**Calculated density, elastic constant C44 and Debye temperature for crystals that contain aluminium**

This data set lists the density, elastic constant C44 and Debye temperature of 20 crystals that contain aluminium, all calculated with PET-OMat-S+D3(BJ) in UPET.

```
crystal        structure  density (g/cm³)  C44 (GPa)  elastic Debye temperature (K)
AlInSe3              R3c             5.53      22.86                          263.1
InAlN2              P3m1             5.44      67.80                          542.4
InAlSb2             P3m1             5.00      18.02                          211.4
ZnAlInSe4            I-4             4.97      29.55                          239.2
Al5BiSb4             R3m             4.64      24.19                          259.1
Al6TeO12             R-3             4.58     145.69                          791.0
NbAlO4             I-4m2             4.35      43.30                          554.1
SrAlGeH             P3m1             4.17      46.99                          401.5
AlGa2In2P5           R3m             4.11      33.90                          363.7
Al7Sb3As4            R3m             3.99      29.37                          323.6
Al3SbAs2            P3m1             3.93      30.93                          337.4
AlGa4P5              R3m             3.79      44.36                          441.4
Al3In2AsP4           R3m             3.72      32.65                          368.9
Al3CuP2Se2         P-4m2             3.65      47.99                          384.9
Al4As3P            P-43m             3.41      53.75                          408.8
Al5Sb2P3           I-4m2             3.34      45.17                          376.2
Al3As2P             P3m1             3.31      36.17                          418.3
Al2AsP              P3m1             3.09      34.95                          440.5
Al2PN                R3m             2.78      52.09                          632.1
LiAlC       half-Heusler             2.67     116.70                         1095.7
```

There is a tendency, with some exceptions, for the elastic constant C44 to be higher in crystals where the Debye temperature is higher. NbAlO4 and Al4As3P go against this tendency. The Debye temperature of NbAlO4 (554.1 K) is higher than that of Al4As3P (408.8 K), yet its elastic constant C44 (43.30 GPa) is lower than the elastic constant C44 of Al4As3P (53.75 GPa). The same kind of exception appears for Al2AsP and Al3CuP2Se2. Although Al2AsP has the higher Debye temperature, with 440.5 K against 384.9 K, the elastic constant C44 of Al2AsP is lower, at 34.95 GPa compared with 47.99 GPa for Al3CuP2Se2. Al6TeO12 has the highest elastic constant C44 in this set, 145.69 GPa, while InAlSb2 has the lowest, 18.02 GPa.